# Computed mean nearest-neighbour distances of crystals of space group Pc that contain selenium

For 9 crystals of space group Pc that contain selenium, the mean nearest-neighbour distances were computed with VASP 6.6.1 using PBEsol. The values are collected in the table below. Strictly speaking, the mean atomic mass is not an outcome of the calculations but a consequence of the composition given by the formula.

| crystal | mean atomic mass (u) | mean nearest-neighbour distance (Å) |
|---|---|---|
| HfTiSe4 | 90.37 | 2.546 |
| As4SeS | 68.45 | 2.395 |
| Ag4TeSe | 106.34 | 2.731 |
| Sb4SeS | 99.68 | 2.695 |
| Sn2Pb2TeSeS2 | 115.31 | 2.902 |
| Ga2Cu2SeS3 | 55.21 | 2.289 |
| Bi4SeS | 157.83 | 2.812 |
| SnSeS | 76.58 | 2.458 |
| ZrVSe4 | 76.34 | 2.523 |

- Crystals with a larger mean nearest-neighbour distance tend to have a higher mean atomic mass as well.
- Counter to this trend, the mean nearest-neighbour distance of Sn2Pb2TeSeS2 (2.902 Å) is larger than that of Bi4SeS (2.812 Å), and yet the mean atomic mass of Sn2Pb2TeSeS2 (115.31 u) is lower than that of Bi4SeS (157.83 u).
- No crystal in the table exceeds Sn2Pb2TeSeS2 in mean nearest-neighbour distance (2.902 Å), and none falls below Ga2Cu2SeS3 (2.289 Å).
- In the series As4SeS 2.395 Å, Sb4SeS 2.695 Å, Bi4SeS 2.812 Å, one element is replaced at each step by the next member down its group, and the mean nearest-neighbour distance rises each time.